**Values of band gap and volume per atom for a set of crystals that contain potassium**

For 10 crystals that contain potassium, I calculated the band gap and volume per atom with PBEsol in VASP 6.6.1, and the results are in the table below. The average atomic mass column needs no calculation beyond the formula itself.

| crystal | structure | band gap (eV) | volume per atom (Å³) | mean atomic mass (u) |
|---|---|---|---|---|
| KC | I4_1/acd | 3.2 | 25.663 | 25.6 |
| K3InF6 | Fm-3m | 5.2 | 18.652 | 34.6 |
| KNiPS4 | P4_2/mnm | 0.9 | 26.069 | 36.7 |
| KNbO2 | P6_3/mmc | 1.2 | 12.431 | 41.0 |
| K2Na2Br2O | I4/mmm | 1.1 | 27.701 | 42.9 |
| KAg2BN2 | I4/mmm | 0.0 | 14.614 | 48.9 |
| K2HgF4 | I4/mmm | 1.8 | 19.533 | 50.7 |
| KHfPBr2 | P-6m2 | 0.5 | 30.262 | 81.7 |
| KLuHf2Se6 | Amm2 | 0.2 | 27.861 | 104.5 |
| K2PtI6 | Fm-3m | 0.2 | 37.593 | 115.0 |

On the whole, the mean atomic mass falls as the band gap rises in this table. Against this, K2HgF4 has a larger band gap than KNiPS4 (1.8 eV against 0.9 eV), while its mean atomic mass is higher: 50.7 u against 36.7 u. Of all the crystals here, K3InF6 has the largest band gap (5.2 eV) and KAg2BN2 the smallest (0.0 eV).